### Volume per atom, density and formation energy of crystals that contain vanadium from calculation

Using VASP 6.6.1 with LAK, we calculated the volume per atom, density and formation energy of 8 crystals that contain vanadium, and the results are collected in the table. Values of mean atomic mass follow from the formula alone.

| crystal | structure | volume per atom (Å³) | density (g/cm³) | formation energy (eV/atom) | mean atomic mass (u) |
|---|---|---|---|---|---|
| VAu | P4/nmm | 16.362 | 12.6 | -0.03 | 123.96 |
| V2WC3 | P-62c | 9.860 | 9.0 | -0.10 | 53.63 |
| VSiC2 | P3m1 | 11.056 | 3.9 | -0.10 | 25.76 |
| VW2Si6 | Fmmm | 13.321 | 8.1 | -0.25 | 65.24 |
| V2SiS2N2 | P-6m2 | 11.788 | 4.5 | -0.90 | 31.73 |
| Li3VS4 | P-43m | 25.838 | 1.6 | -1.32 | 25.00 |
| HfTi4VN6 | P3m1 | 9.998 | 7.0 | -1.67 | 42.08 |
| VClF3 | cubic perovskite | 12.522 | 3.8 | -2.33 | 28.68 |

As a rule, though not always, the entries with a higher density also show a higher formation energy. HfTi4VN6 and VSiC2 run against this tendency: HfTi4VN6 has the higher density of the two (7.0 g/cm³ against 3.9 g/cm³), yet its formation energy is lower (-1.67 eV/atom against -0.10 eV/atom). At -0.03 eV/atom, the formation energy of VAu is the highest listed. VClF3 sits at the other end with -2.33 eV/atom.